# Crystals of the CdI2 type: band gaps

The following 6 crystals of the CdI2 type are listed with their band gaps, as calculated with PBE in the program Quantum ESPRESSO. The geometries come from an earlier relaxation with PBE+D3(BJ). The column for mean atomic mass is derived from the formula rather than from the calculations.

```
crystal  band gap (eV)  mean atomic mass (u)
SnSe2            0.287                  92.2
SnS2             1.176                  60.9
HfS2             0.905                  80.9
SiS2             1.340                  30.7
HfSe2            0.278                 112.1
VSe2             0.000                  69.6
```

The mean atomic mass and the band gap broadly move in opposite directions: where the mean atomic mass is higher, the band gap is mostly smaller. The trend does not hold everywhere. Compared with VSe2, SnSe2 has a higher mean atomic mass (92.2 u against 69.6 u), but its band gap is larger (0.287 eV against 0.000 eV). Among these crystals, the band gap is largest for SiS2 and smallest for VSe2, at 1.340 eV and 0.000 eV respectively.